I ran PBEsol calculations in Quantum ESPRESSO 7.5 for 7 crystals that contain vanadium, and the table collects the resulting densities. Unlike the other values, the mean atomic mass comes straight from the chemical formula.

```
crystal           mean atomic mass (u)  density (g/cm³)
Li2NbVO6 (Fm-3m)                    25             3.83
MgVO2 (C2/m)                        27             4.79
Ti2V2CN (C2/m)                      37             5.41
Sr3V2O8 (R-3m)                      38             4.56
Ti2TaVSi8 (C222)                    46             5.64
VAuO3 (R-3)                         59             8.31
V2AlRe (Heusler)                    79             9.62
```

The mean atomic mass and the density largely move in step: the higher the one, the higher the other, as a rule. Sr3V2O8 and MgVO2 break the pattern. With 38 u, Sr3V2O8 has the higher mean atomic mass (against 27 u for MgVO2), while its density of 4.56 g/cm³ is lower than the 4.79 g/cm³ of MgVO2. It may seem surprising that Sr3V2O8, with its heavier atoms, is the less dense of the two. The explanation is the space each atom occupies, 13.81 Å³ for Sr3V2O8 against 9.30 Å³ for MgVO2. Because density is mean atomic mass over volume per atom, the larger volume outweighs the heavier mass. If I sort the table by density, V2AlRe comes out on top at 9.62 g/cm³ and Li2NbVO6 at the bottom at 3.83 g/cm³.